**Ionisation energy and minimum direct gap calculated for films that contain calcium**

We calculated the ionisation energy and minimum direct gap of 17 films that contain calcium with LDA, using VASP, and collect the results in the table below. Structural relaxation had been carried out separately with PBEsol before the properties were computed.

```
crystal           crystal structure                     film  ionisation energy (eV)  minimum direct gap (eV)
CaMoO4(001)                       –    8 Å, O at the surface                     7.8                    3.296
SrCa2F6(100)                 I4/mmm                    7.8 Å                     7.1                    5.766
Ca3Mo3S4O8(001)                   –    8 Å, S at the surface                     6.7                    1.602
Sr2Ca2H7Br(010)                   –  14 Å, Br at the surface                     6.0                    3.085
Ca3Mo3Se4O8(001)                  –   8 Å, Se at the surface                     5.9                    0.925
BaCaZr2O6(100)                 Imm2                   11.7 Å                     5.8                    3.882
Sr2Ca2H7Cl(010)                   –  14 Å, Cl at the surface                     5.6                    3.124
Ca2SbCl(11-20)                 P3m1                   11.4 Å                     4.2                    1.128
CaPbS2(11-20)                  R-3m                    6.1 Å                     4.1                    0.248
SrCaH4(010)                       –   14 Å, H at the surface                     4.1                    2.692
Sr2Ca2H7F(010)                    –   14 Å, F at the surface                     4.0                    2.685
CaAgSb(010)                    Pnma                    9.1 Å                     3.9                    0.323
Ca2ZnN2(110)                 I4/mmm                   10.0 Å                     3.9                    1.048
CaH2(110)                  fluorite                    5.7 Å                     3.3                    1.118
CaLiP(10-10)                  P-62m                   12.0 Å                     3.1                    0.925
Sr2Ca2SiGe(100)              Pmn2_1                    9.8 Å                     3.1                    0.246
CaMgSi(001)                    Pnma                    4.1 Å                     2.8                    0.460
```

In general, the minimum direct gap increases with the ionisation energy, so that a higher ionisation energy mostly goes along with a larger minimum direct gap. This trend is not without exceptions. Ca3Mo3Se4O8(001) has a higher ionisation energy than Sr2Ca2H7F(010) (5.9 eV against 4.0 eV), yet its minimum direct gap is smaller (0.925 eV against 2.685 eV). A mean ionisation energy of 6.8 eV is found for the 3 crystals that contain molybdenum, and one of 4.4 eV for all others.